Crystals that contain rhodium: transverse speed of sound, mean nearest-neighbour distance and shear modulus

For 11 crystals that contain rhodium I calculated the transverse speed of sound, mean nearest-neighbour distance and shear modulus with MACE-MPA-0, running the calculations in MACE. The table lists the results. Unlike the other columns, the mean atomic mass needs no calculation beyond the formula.

| crystal | structure | transverse speed of sound (km/s) | mean nearest-neighbour distance (Å) | shear modulus (GPa) | mean atomic mass (u) |
|---|---|---|---|---|---|
| Al8Cu3Rh | C2 | 2.99 | 2.5212 | 41.8 | 42 |
| ZnCuRh4O8 | F-43m | 2.43 | 2.0397 | 40.8 | 48 |
| V4Fe7RhSi4 | P-43m | 3.73 | 2.4112 | 104.4 | 51 |
| TiAlCoRh | P4mm | 3.23 | 2.5591 | 76.8 | 59 |
| Al4Ni2RhIr | Pmm2 | 3.06 | 2.5147 | 78.5 | 65 |
| Fe2PdRh | P4/mmm | 2.62 | 2.6505 | 66.1 | 80 |
| Cu3AgRh2 | Pm | 2.34 | 2.6152 | 55.3 | 84 |
| NiRhRu2 | P3m1 | 3.47 | 2.5968 | 136.9 | 91 |
| Ti3Ta2CuRh4 | P4mm | 2.35 | 2.7092 | 59.0 | 98 |
| RhMo | P4/mmm | 3.77 | 2.7414 | 158.4 | 99 |
| Rh6WMo | P-6m2 | 3.40 | 2.7100 | 149.8 | 112 |

As a rule, the shear modulus is higher where the transverse speed of sound is higher, though not in every case. Against this tendency, the shear modulus of Al8Cu3Rh (41.8 GPa) is lower than that of Ti3Ta2CuRh4 (59.0 GPa), although Al8Cu3Rh has a higher transverse speed of sound (2.99 km/s against 2.35 km/s). The transverse speed of sound hardly differs between V4Fe7RhSi4 and RhMo, at 3.73 km/s and 3.77 km/s, yet the shear modulus is 104.4 GPa for V4Fe7RhSi4 and 158.4 GPa for RhMo. Of the crystals in the table, 4 contain copper. Their mean transverse speed of sound is 2.53 km/s, while the others average 3.33 km/s. In this table RhMo reaches the highest transverse speed of sound, 3.77 km/s, while Cu3AgRh2 has the lowest transverse speed of sound, 2.34 km/s.